**Computed Fermi velocity and volume per atom across crystals of space group P4/mmm**

Using SIESTA 5.4.2 with PBE, we obtained the Fermi velocity and volume per atom of 11 crystals of space group P4/mmm, listed below.

```
crystal  mean Fermi velocity (×10⁵ m/s)  volume per atom (Å³)
TiVC2                               4.2                  9.59
CuScO2                              5.0                 10.80
NiMo                                3.9                 13.24
CuW                                 4.8                 14.08
HfVSiC                              3.0                 14.39
RuMo                                5.9                 14.83
IrW                                 7.8                 15.16
PtW                                 4.4                 15.60
ScTa                                3.2                 20.20
HfTa                                4.3                 20.35
CaLa                                3.2                 39.28
```

In this table, the volume per atom and the Fermi velocity show no clear relation. The mean Fermi velocity comes to 5.7 ×10⁵ m/s across the 3 crystals that contain tungsten, and to 4.1 ×10⁵ m/s across the others.